The 7 crystals that contain oxygen in the table were treated with r2SCAN in the unnamed code, and their volume per atom, band gap and maximum atomic spin moment are given as calculated.

<table>
<tr><th>crystal</th><th>volume per atom (Å³)</th><th>band gap (eV)</th><th>max. spin moment of an atom (μB)</th></tr>
<tr><td>La2InFeO6 (R-3)</td><td>13.12</td><td>1.5</td><td>4.05</td></tr>
<tr><td>Ba2AlOsO6 (Fm-3m)</td><td>12.39</td><td>0.6</td><td>1.35</td></tr>
<tr><td>SmClO (P4/nmm)</td><td>17.78</td><td>0.2</td><td>4.93</td></tr>
<tr><td>FePbO2 (P4/mmm)</td><td>14.09</td><td>0.0</td><td>3.45</td></tr>
<tr><td>Sr2TiRuO6 (Fm-3m)</td><td>12.01</td><td>0.0</td><td>1.25</td></tr>
<tr><td>NiAgO2 (P6_3/mmc)</td><td>11.31</td><td>0.0</td><td>0.98</td></tr>
<tr><td>ScMnO3 (R-3c)</td><td>10.46</td><td>0.0</td><td>3.38</td></tr>
</table>

Ordered by maximum atomic spin moment, the crystals fall roughly into the same order of volume per atom. One departure from this trend concerns ScMnO3 and Sr2TiRuO6. Although the maximum atomic spin moment of ScMnO3 is larger (3.38 μB versus 1.25 μB), its volume per atom is smaller (10.46 Å³ versus 12.01 Å³).